# Point defects in crystals that contain silicon: defect formation energy, outward shift of the neighbours and maximum shift of a host atom

Calculations with PET-OMat-S, run in UPET 0.3.1, supplied the defect formation energy, outward shift of the neighbours and maximum shift of a host atom of the 7 point defects in crystals that contain silicon collected in the table below.

| crystal | crystal structure | defect | defect formation energy (eV) | mean outward shift of neighbours (Å) | max. shift of a host atom (Å) |
|---|---|---|---|---|---|
| CrSi2 | I4/mmm | Cr-on-Si antisite, cell of 27 atoms | 1.025 | 0.003 | 0.0 |
| HfTa2Si6 | C222 | Si vacancy (10-fold site), cell of 35 atoms | 1.792 | -0.014 | 0.2 |
| Zr2V2SiGe | P4mm | Ge-on-Zr antisite (5-fold site), cell of 24 atoms | 3.243 | 0.027 | 0.1 |
| WMoSi2 | P-6m2 | Si-on-W antisite, cell of 36 atoms | 2.179 | 0.020 | 0.3 |
| Pt2SiGe | Pm | Si-on-Ge antisite (site 2 of 4), cell of 32 atoms | -0.238 | -0.061 | 0.1 |
| CoNiSi4 | R-3m | Si-on-Ni antisite, cell of 24 atoms | 3.209 | 0.115 | 0.1 |
| MgSiN2 | Pna2_1 | Si-on-Mg antisite, cell of 32 atoms | 3.908 | 0.025 | 0.5 |

The defect formation energy spans a range from -0.238 eV for the Si-on-Ge antisite in Pt2SiGe up to 3.908 eV for the Si-on-Mg antisite in MgSiN2. In most cases, the crystals with the higher defect formation energy are also the ones with the larger outward shift of the neighbours. The comparison between the Si-on-Mg antisite in MgSiN2 and the Si-on-Ni antisite in CoNiSi4 breaks the pattern. The defect formation energy is 3.908 eV for the Si-on-Mg antisite in MgSiN2 and 3.209 eV for the Si-on-Ni antisite in CoNiSi4, but the outward shift of the neighbours of the Si-on-Mg antisite in MgSiN2, 0.025 Å, is smaller than the 0.115 Å found for the Si-on-Ni antisite in CoNiSi4. Although the Ge-on-Zr antisite in Zr2V2SiGe and the Si-on-Ni antisite in CoNiSi4 share almost the same defect formation energy, namely 3.243 eV and 3.209 eV, they differ markedly in outward shift of the neighbours, with 0.027 Å and 0.115 Å. The defect energies assume neutral defects and atoms that are exchanged with the pure elements.